Here are 7 crystals that contain platinum with their maximum atomic spin moment, degree of spin polarisation near the Fermi level and Fermi velocity, calculated with LAK using VASP. Relaxation of the structures was done earlier, with PBE.

```
crystal	structure	max. spin moment of an atom (μB)	degree of spin polarisation (%)	mean Fermi velocity (×10⁵ m/s)
FePdPt	Imm2	3.43	52.67	5.29
NiPt	WC type	1.01	64.97	3.86
CoPt	R-3m	2.11	59.35	4.70
Fe2NiPt	Cmmm	3.17	58.64	4.86
CoPdPt	I4mm	2.28	51.51	5.59
Mn2ZnPt	P4mm	3.69	47.96	3.78
CoPt	P4/mmm	2.25	64.02	4.63
```

Of all the crystals here, Mn2ZnPt has the largest maximum atomic spin moment (3.69 μB) and NiPt the smallest (1.01 μB). On the whole, the degree of spin polarisation near the Fermi level falls as the maximum atomic spin moment rises in this table. Compare FePdPt with CoPdPt. The maximum atomic spin moment of FePdPt is larger (3.43 μB against 2.28 μB), and still its degree of spin polarisation near the Fermi level of 52.67 % is higher than that of CoPdPt, which is 51.51 %.